Point defects in crystals that contain zinc compared by defect formation energy and gap between filled and empty levels

For 10 point defects in crystals that contain zinc, defect formation energy and gap between filled and empty levels were calculated with PBEsol, using Quantum ESPRESSO. The results are collected below.

```
crystal    crystal structure                                                                                      defect  defect formation energy (eV)  gap between filled and empty levels (eV)
MgZnO2                Pmn2_1  O vacancy (next to 3 Mg and 1 Zn), +2% biaxial strain in the (001) plane, cell of 31 atoms                           5.4                                       1.8
Zn3CdSeS3               P3m1          Zn vacancy (next to 4 S), +3% biaxial strain in the (0001) plane, cell of 31 atoms                           3.9                                       0.0
MgZn2O3                 Imm2            O vacancy (site 1 of 3), +1% biaxial strain in the (100) plane, cell of 29 atoms                           3.9                                       2.2
ZnHgS2                  P3m1                                                         Hg-on-Zn antisite, cell of 36 atoms                           1.2                                       0.3
MgZn4O5                   Cm                                                   O vacancy (site 1 of 5), cell of 29 atoms                           3.8                                       2.1
ZnCdO2                   R3m                                         O vacancy (next to 3 Cd and 1 Zn), cell of 27 atoms                           1.9                                       1.3
Zn4TeSe2S              P-42m                                                          S-on-Se antisite, cell of 32 atoms                          -0.2                                       1.0
RbZn4As3              P4/mmm                                                            H interstitial, cell of 33 atoms                           0.7                                       0.0
Mg2Zn3O5                Imm2                                                  Zn vacancy (site 1 of 2), cell of 29 atoms                           6.1                                       0.0
MgZnGa4O8              F-43m                                                         Zn-on-Ga antisite, cell of 28 atoms                           3.0                                       0.0
```

The Zn vacancy in Mg2Zn3O5 and the S-on-Se antisite in Zn4TeSe2S mark the two ends of the range in defect formation energy, with 6.1 eV and -0.2 eV. The table shows no clear relation between gap between filled and empty levels and defect formation energy.

Defect energies are given for neutral defects, with atoms exchanged with the pure elements.